**Crystals of space group P4/nmm: formation energy and volume per atom**

Included here are 9 crystals of space group P4/nmm, each with its formation energy and volume per atom. The calculations were carried out in VASP at the PBE+D3(BJ) level.

```
crystal  formation energy (eV/atom)  volume per atom (Å³)
CaPbF4                        -2.99                  15.8
SbIF4                         -1.58                  19.7
LiMgAs                        -0.73                  16.6
Sb2Se2O                       -0.58                  21.8
SrCaH4                        -0.57                  14.5
ZnSe                          -0.49                  21.5
NiS                           -0.36                  15.6
Sb2S                           0.04                  23.5
AlAgSi                         0.15                  16.7
```

Of the crystals listed, SrCaH4 has the smallest volume per atom (14.5 Å³) and Sb2S the largest (23.5 Å³). Across these entries, volume per atom does not follow formation energy in any obvious way. Sb2Se2O and SrCaH4 have nearly the same formation energy (-0.58 eV/atom and -0.57 eV/atom) but clearly different values of volume per atom (21.8 Å³ and 14.5 Å³).